For 7 crystals of space group P6_3/mmc I calculated the formation energy and density with LDA, using CP2K, and the following table sets out the results.

```
crystal  formation energy (eV/atom)  density (g/cm³)
LaN                          -1.498            6.091
ZnSe2                        -0.059            6.293
MoTe2                        -0.213            7.845
YN                           -2.022            5.234
GaCuSe2                      -0.167            5.503
HgSe                         -0.081            8.602
ScN                          -2.255            3.814
```

I find the highest formation energy for ZnSe2, at -0.059 eV/atom, and the lowest for ScN, at -2.255 eV/atom. Broadly, I see density and formation energy rising and falling together here, in the sense that a higher density tends to come with a higher formation energy. I would point to LaN and GaCuSe2 as a case that goes against this. Although LaN has the higher density (6.091 g/cm³, compared with 5.503 g/cm³), its formation energy (-1.498 eV/atom) is lower than that of GaCuSe2 (-0.167 eV/atom). The 3 crystals that contain nitrogen have a mean formation energy of -1.925 eV/atom, the others one of -0.130 eV/atom. The formation energy grows steadily along ScN -2.255 eV/atom, YN -2.022 eV/atom, LaN -1.498 eV/atom, as the changing element moves down its group.